We calculated the formation energy and net spin moment per atom of 13 crystals of three elements with LDA in SIESTA and list the results below. Unlike the other columns, the mean atomic mass comes from the formula, not from the calculations.

```
crystal   structure  formation energy (eV/atom)  mean atomic mass (u)  net moment per atom (μB)
CrSbO3          R3c                       -1.91                  44.4                      0.00
FeNiPt2        Cmmm                       -0.15                 126.2                      0.00
TaReS4        P-6m2                       -0.96                  82.6                      0.00
Zn2CoO3        Imm2                       -1.38                  39.6                      0.00
BaMnSb2      I4/mmm                       -0.47                 108.9                      0.00
Li6NiCl8      Fm-3m                       -1.89                  25.6                      0.13
Al2CoPt     Heusler                       -0.83                  77.0                      0.18
HfV3O8         C2/m                       -3.16                  38.3                      0.24
Cs2FeCl4     I4/mmm                       -1.77                  66.2                      0.57
Mn3GaC        Pm-3m                       -0.14                  49.3                      0.72
Mn2FeSb       F-43m                        0.19                  71.9                      0.75
TiFe2O4      spinel                       -2.19                  31.9                      1.14
Fe2PdPt        Pmmm                       -0.09                 103.3                      1.58
```

Knowing the mean atomic mass of a crystal in this set says little about its net spin moment per atom.